**Table: effective electron mass and band gap of crystals of four elements**

Runs in CP2K with PBE+D3 gave the effective electron mass and band gap of the 19 crystals of four elements listed in the table. Geometry: relaxed with PBE prior to the calculations recorded here. Mean atomic mass was not a result of the runs. It was worked out from each formula.

| crystal | structure | mean atomic mass (u) | electron mass (mₑ) | band gap (eV) |
|---|---|---|---|---|
| Al2Ga2InAs5 | Cm | 68.3 | 0.04 | 0.5 |
| AlGa3In2N6 | P3m1 | 45.8 | 0.10 | 0.5 |
| Zn2Cd2TeSe3 | Fmm2 | 90.0 | 0.06 | 0.6 |
| Zn2Cd2Te3Se | Fmm2 | 102.2 | 0.06 | 0.6 |
| Mg2ZnCdO4 | Imm2 | 36.3 | 0.21 | 0.6 |
| AlGaInN3 | P3m1 | 42.3 | 0.13 | 0.8 |
| Li2ZnCdP2 | R3m | 42.3 | 0.09 | 0.8 |
| Al6GaSbAs6 | Imm2 | 57.4 | 0.10 | 1.0 |
| AlGa4In3P8 | Pm | 56.1 | 0.09 | 1.0 |
| Cs2NaAuCl6 | I4/mmm | 69.8 | 1.80 | 1.1 |
| SrSn2PbO6 | I-42m | 62.8 | 0.43 | 1.2 |
| MgAl4SnO8 | F-43m | 27.1 | 2.87 | 1.5 |
| SrCaSn2O6 | I-42m | 46.1 | 0.28 | 1.7 |
| Cs2ZnPbBr6 | I4/m | 101.8 | 0.28 | 1.7 |
| Li16Sb2N8O | R-3 | 17.9 | 0.44 | 2.6 |
| Si2GeSnO8 | P3 | 31.3 | 0.57 | 2.9 |
| Cs6ZnCdBr10 | I-42m | 98.6 | 0.46 | 3.3 |
| Li2MgSi2O6 | R-3 | 17.3 | 0.45 | 3.6 |
| CaLiInF6 | P-31c | 30.6 | 0.68 | 5.5 |

- Crystals with a larger effective electron mass mostly had a larger band gap as well.
- Against this tendency, the band gap of Cs2NaAuCl6 (1.1 eV) was smaller than that of Li16Sb2N8O (2.6 eV), even though Cs2NaAuCl6 had the larger effective electron mass (1.80 mₑ against 0.44 mₑ).
- Mean band gap: 3.1 eV for the 4 crystals that contain lithium, 1.3 eV for the others.